Table of maximum zone-centre phonon frequency without LO shift, minimum optical phonon frequency, volume per atom and density of states near the Fermi level: crystals that contain tin

Below are the maximum zone-centre phonon frequency without LO shift, minimum optical phonon frequency, volume per atom and density of states near the Fermi level of 13 crystals that contain tin, all calculated in the unnamed code at the PBEsol level.

```
crystal             max. phonon at Γ, no LO shift (cm⁻¹)  min. optical phonon at Γ (cm⁻¹)  volume per atom (Å³)  DOS within 0.2 eV of the Fermi level (states/eV per atom)
Cu4PdSn (F-43m)                                      341                               62                  13.4                                                       0.48
PdSnCl6 (R-3)                                        260                               78                  23.7                                                       0.73
CoCuSn4 (P4/mmm)                                     187                               65                  20.2                                                       0.44
LiInAuSn (F-43m)                                     230                               66                  20.0                                                       0.45
Si4GeSn5 (R3m)                                       371                               27                  27.1                                                       0.19
SiGeSn (C2/m)                                        421                               53                  25.3                                                       0.03
Zr3Sn (I4/mmm)                                       200                              127                  21.8                                                       1.04
Si3Sn2 (R-3m)                                        448                               33                  25.3                                                       0.13
Ba2RuSnO6 (P4/mmm)                                   723                               92                  13.3                                                       0.43
Cu4AgSn (F-43m)                                      319                               66                  13.9                                                       0.39
SiSnC8 (Cm)                                         1119                              162                   8.1                                                       0.09
SnBi (I-4m2)                                          91                               41                  30.0                                                       0.53
GeSnAs2 (I-42d)                                      248                               34                  23.9                                                       0.31
```

- Of all entries, SnBi has the largest volume per atom, at 30.0 Å³, while SiSnC8 has the smallest, at 8.1 Å³.
- In most pairs of crystals, the one with the higher minimum optical phonon frequency has the smaller volume per atom.
- PdSnCl6 goes against this: its minimum optical phonon frequency is higher than that of Cu4PdSn (78 cm⁻¹ against 62 cm⁻¹), yet its volume per atom is larger (23.7 Å³ against 13.4 Å³).
- Mean volume per atom: 25.4 Å³ for the 3 crystals that contain germanium, 19.0 Å³ for the rest.